**The net spin moments per atom of crystals of three elements**

Calculations with LDA in SIESTA supplied the net spin moments per atom of the 12 crystals of three elements shown in the table. A relaxation with PBE preceded these calculations and supplied the crystal structures. The mean atomic mass is given by the composition alone and requires no calculation of the crystal.

```
crystal   structure  net moment per atom (μB)  mean atomic mass (u)
TiMoN2         P3m1                      0.00                    43
BiFeO3          R3m                      0.00                    63
Mn2AlAu      P4/mmm                      0.00                    83
BaFe2S4        I4/m                      0.00                    54
VMn3O8         Pmmm                      0.27                    29
ZnFe2Se4     spinel                      0.30                    70
HfCrF6        Fm-3m                      0.50                    43
SrMnS3       P6_3mc                      0.58                    48
TiCoO3          R-3                      0.60                    31
TiBrCl         Fddd                      0.67                    54
MnPdPt2        P4mm                      1.01                   138
Fe4Co3Ni       Cmmm                      2.11                    57
```

The table shows no clear relation between the net spin moment per atom and the mean atomic mass.